The table below lists the Fermi velocity and volume per atom of 9 crystals of space group R3m, which I calculated with PBE+D3(BJ) in VASP.

| crystal | mean Fermi velocity (×10⁵ m/s) | volume per atom (Å³) |
|---|---|---|
| Hg2PCl | 3.668 | 28.451 |
| NbSe2 | 2.619 | 20.951 |
| TaSe2 | 2.760 | 20.942 |
| PtTeS | 3.326 | 20.514 |
| VSe2 | 2.232 | 18.998 |
| MgCrPCl | 2.633 | 18.706 |
| NiPtSe2 | 5.767 | 17.698 |
| AlCuBrN | 3.169 | 16.523 |
| InAuNF | 1.850 | 15.373 |

The volume per atom ranges from 15.373 Å³ for InAuNF up to 28.451 Å³ for Hg2PCl. If there is a connection between volume per atom and Fermi velocity in these crystals, the table does not show it clearly. Consider VSe2 18.998 Å³, NbSe2 20.951 Å³, TaSe2 20.942 Å³. Each step replaces an element by the next one down the same group, but the volume per atom does not follow a single direction.

I should add that calculations of this kind cannot show whether every crystal here can be made. Some exist only on paper.